Ionisation energy and minimum direct gap of films that contain zirconium

HSE06 calculations in VASP 6.6.1 give the ionisation energy and minimum direct gap of the 7 films that contain zirconium listed here. The structures were relaxed beforehand with PBE.

| crystal | crystal structure | film | ionisation energy (eV) | minimum direct gap (eV) |
|---|---|---|---|---|
| MgZrN2(11-20) | R-3m | 6.4 Å | 4.603 | 2.632 |
| ZrSiN2O(010) | Cc | 5.7 Å | 7.018 | 3.708 |
| Zr3Hf2O10(100) | – | 9 Å, Hf at the surface | 6.136 | 4.680 |
| ZrTiO4(100) | I-4m2 | 7.8 Å | 7.832 | 4.846 |
| SrZrO3(100) | Pnma | 8.8 Å | 6.778 | 5.027 |
| ZrO2(100) | P4_2/nmc | 7.2 Å | 7.059 | 5.146 |
| ZrSiO4(001) | I4_1/a | 13.3 Å | 8.565 | 5.808 |

The highest ionisation energy in the table belongs to ZrSiO4(001), 8.565 eV, the lowest to MgZrN2(11-20), 4.603 eV. Crystals with a higher ionisation energy mostly have a larger minimum direct gap as well. ZrSiN2O(010) and Zr3Hf2O10(100) run against this: ZrSiN2O(010) has the higher ionisation energy (7.018 eV against 6.136 eV), yet its minimum direct gap is smaller (3.708 eV against 4.680 eV).